# Lattice parameter a and density for a set of crystals of space group R32 that contain gold

This table lists the lattice parameter a and density of 8 crystals of space group R32 that contain gold. All values were calculated with PBEsol in VASP 6.6.1.

\begin{tabular}{lrr}
\hline
crystal & a (Å) & density (g/cm³) \\
\hline
AlAu5 & 4.95 & 16.8 \\
YAuO3 & 5.44 & 8.1 \\
Mg5Au & 5.30 & 4.5 \\
InAu5 & 5.02 & 17.3 \\
ZnAu5 & 4.95 & 17.6 \\
Au5Sn & 5.08 & 17.1 \\
GaAu5 & 4.99 & 17.3 \\
Au10SbAs & 5.10 & 17.0 \\
\hline
\end{tabular}

- Down one group of the periodic table, with everything else unchanged, the lattice parameter a rises step by step: AlAu5 4.95 Å, GaAu5 4.99 Å, InAu5 5.02 Å.
- As a rule, the lattice parameter a is smaller where the density is higher. This is a tendency, not a strict law.
- InAu5 and AlAu5 go against this tendency. InAu5 has the higher density of the two (17.3 g/cm³ against 16.8 g/cm³), yet its lattice parameter a (5.02 Å) is larger than that of AlAu5 (4.95 Å).